For 7 crystals of three elements, band gaps were calculated with HSE06@PBE using GPAW and are tabulated below. Structures were relaxed beforehand with PBEsol. Unlike the other columns, the mean atomic mass is taken from the formula.

| crystal | structure | mean atomic mass (u) | band gap (eV) |
|---|---|---|---|
| Be3CdF8 | C2/m | 24.29 | 7.7 |
| Ca3SnH2 | Cmcm | 40.16 | 0.6 |
| NbSbO4 | P2_1/c | 46.44 | 3.5 |
| Tl2SiF6 | Fm-3m | 61.20 | 6.0 |
| KZnSb | P-6m2 | 75.41 | 1.2 |
| Cd3HgS4 | P3m1 | 83.26 | 1.3 |
| Cs5RbI6 | P-3m1 | 125.95 | 4.9 |

Of all entries, Be3CdF8 has the largest band gap and Ca3SnH2 the smallest band gap, at 7.7 eV and 0.6 eV. Across the table, band gap and mean atomic mass vary without a clear relation.